### Change in volume per atom, distance to the site's neighbours and maximum gap near the Fermi level of point defects in crystals that contain oxygen

The table lists the change in volume per atom, distance to the site's neighbours and maximum gap near the Fermi level of 10 point defects in crystals that contain oxygen, all calculated with PBE in VASP 6.6.1.

```
crystal	crystal structure	defect	change in volume (%)	mean distance to neighbours (Å)	max. gap near the Fermi level (eV)
KNbO3	R3m	Ta-doped, cell of 35 atoms	-0.35	1.92	2.412
BaSrTi2O6	Amm2	16.7% P	19.07	2.56	1.006
ZrO2	Pnma	Hf-doped, cell of 24 atoms	-0.37	2.03	4.263
BaZrO3	cubic perovskite	V-doped, cell of 40 atoms	-2.15	2.01	1.659
Sb2O5	C2/c	As-doped, cell of 28 atoms	-0.14	1.99	0.583
LiScBi2O7	C2	7.14% N	1.15	2.21	0.497
Rb2Sn2O3	R-3m	Na-doped, cell of 28 atoms	-0.32	2.92	1.563
PbTiO3	P4mm	16.7% Ag	-1.22	2.59	2.092
MgZn3O4	Pm-3m	Sb-doped, cell of 32 atoms	5.53	2.29	0.390
WMoPb2O8	I-4	In-doped, cell of 24 atoms	-1.77	2.63	1.363
```

Hf-doped ZrO2 reaches the largest maximum gap near the Fermi level in the table (4.263 eV), while Sb-doped MgZn3O4 has the smallest (0.390 eV). The maximum gap near the Fermi level and the change in volume per atom tend to move in opposite directions. Where the maximum gap near the Fermi level is larger, the change in volume per atom is mostly smaller. Compare Ta-doped KNbO3 and In-doped WMoPb2O8: the maximum gap near the Fermi level is 2.412 eV for Ta-doped KNbO3 and 1.363 eV for In-doped WMoPb2O8, while the change in volume per atom is -0.35 % and -1.77 %. Against the tendency, the change in volume per atom of Ta-doped KNbO3 is larger.